Films that contain boron compared by ionisation energy and electron affinity

For 9 films that contain boron, ionisation energy and electron affinity were computed using LDA in CP2K, and the results are collected below. Before these calculations, all structures had been relaxed using PBE.

\begin{tabular}{lrrrr}
\hline
crystal & crystal structure & film & ionisation energy (eV) & electron affinity (eV) \\
\hline
AlBN2(11-20) & P3m1 & 8.6 Å & 5.37 & 2.603 \\
LaBO3(010) & P2\_1/m & 10.3 Å & 6.61 & 2.792 \\
AlBSbAs(11-20) & R3m & 5.8 Å & 4.28 & 4.178 \\
AlGaInBSb4(010) & Cm & 10.7 Å & 4.89 & 4.276 \\
BN(110) & zinc blende & 12.8 Å & 7.07 & 4.653 \\
ScB2N3(100) & C2/m & 10.6 Å & 4.79 & 4.665 \\
BP(10-10) & wurtzite & 5.5 Å & 5.76 & 4.762 \\
LaB5C(110) & P4mm & 5.9 Å & 5.08 & 4.837 \\
BAs(110) & zinc blende & 10.2 Å & 5.32 & 4.843 \\
\hline
\end{tabular}

The electron affinity and the ionisation energy do not follow each other in any clear way here.